Elastic constant C11 and minimum optical phonon frequency across crystals of three elements

The elastic constant C11 and minimum optical phonon frequency in this table came from r2SCAN calculations run in VASP, one for each of the 14 crystals of three elements.

\begin{tabular}{lrrr}
\hline
crystal & structure & C11 (GPa) & min. optical phonon at Γ (cm⁻¹) \\
\hline
B4P3N & P-43m & 414.26 & 347.25 \\
KNbO3 & R3m & 237.77 & 187.04 \\
Al2PN & R3m & 216.50 & 160.30 \\
BaMgGe & half-Heusler & 72.98 & 145.72 \\
LaYO3 & P3m1 & 222.43 & 119.70 \\
CuPd2Sn & P4/mmm & 203.79 & 94.57 \\
InBAs2 & P-4m2 & 151.32 & 83.85 \\
NbSiBi & P4/nmm & 223.32 & 81.68 \\
In4AsP3 & P-43m & 94.15 & 62.74 \\
ThSbTe & P4/nmm & 107.78 & 54.84 \\
Ba3SnO & Pm-3m & 75.93 & 44.13 \\
In4Sb3P & P-4m2 & 85.51 & 33.81 \\
InTlTe2 & I4/mcm & 34.40 & 15.48 \\
BaSiF6 & R-3m & 115.38 & -35.89 \\
\hline
\end{tabular}

The highest elastic constant C11 in the table belonged to B4P3N (414.26 GPa), and the lowest elastic constant C11 belonged to InTlTe2 (34.40 GPa). On the whole, minimum optical phonon frequency and elastic constant C11 moved together here. Where the minimum optical phonon frequency was higher, the elastic constant C11 was mostly higher. An exception we marked was BaMgGe. Its minimum optical phonon frequency of 145.72 cm⁻¹ was higher than the -35.89 cm⁻¹ of BaSiF6, but its elastic constant C11 of 72.98 GPa came out lower than the 115.38 GPa of BaSiF6. Averaged over the 4 crystals that contain indium, the elastic constant C11 came to 91.34 GPa, and over the rest to 189.01 GPa. We wrote the imaginary phonon frequencies as negative numbers in the table. Wherever one showed up, it told us the structure was not stable as it stood.